Point defects in crystals that contain caesium: change in volume per atom, substitution energy and distance to the site's neighbours

The following table gives change in volume per atom, substitution energy and distance to the site's neighbours for each of 7 point defects in crystals that contain caesium, as calculated at the MACE-MPA-0 level in MACE 0.3.16.

| crystal | crystal structure | defect | change in volume (%) | substitution energy (eV) | mean distance to neighbours (Å) |
|---|---|---|---|---|---|
| Cs2LiCl3 | Cmcm | Se-doped, cell of 24 atoms | 2.726 | 2.96 | 2.56 |
| Cs2BrCl | P4/mmm | Te-doped, +1.2% biaxial strain in the (001) plane, cell of 32 atoms | 1.478 | 3.03 | 4.02 |
| CsO2 | I4/mmm | K-doped, cell of 24 atoms | -3.113 | 0.10 | 3.00 |
| CsOs2O6 | Fd-3m | Rb-doped, cell of 36 atoms | -0.333 | 0.14 | 3.17 |
| CsCdF3 | cubic perovskite | Mg-doped, cell of 35 atoms | -3.289 | -3.61 | 2.10 |
| CsLiSO4 | P6_3 | Rb-doped, cell of 28 atoms | -1.715 | 0.01 | 3.15 |
| Cs2AlAgCl6 | Fm-3m | Ge-doped, cell of 40 atoms | 2.809 | 2.47 | 2.65 |

At the upper end of the substitution energy column stands Te-doped Cs2BrCl with 3.03 eV. At the lower end stands Mg-doped CsCdF3 with -3.61 eV. There is a general tendency for the change in volume per atom to be larger in crystals whose substitution energy is higher.

Not every pair follows the rule. For Te-doped Cs2BrCl the substitution energy is 3.03 eV and for Ge-doped Cs2AlAgCl6 it is 2.47 eV, yet the change in volume per atom of Te-doped Cs2BrCl (1.478 %) is smaller than that of Ge-doped Cs2AlAgCl6 (2.809 %). Crystals that contain chlorine, of which there are 3, show a mean substitution energy of 2.82 eV, while the other crystals average -0.84 eV. The defect energies are for neutral defects, with atoms exchanged with the pure elements.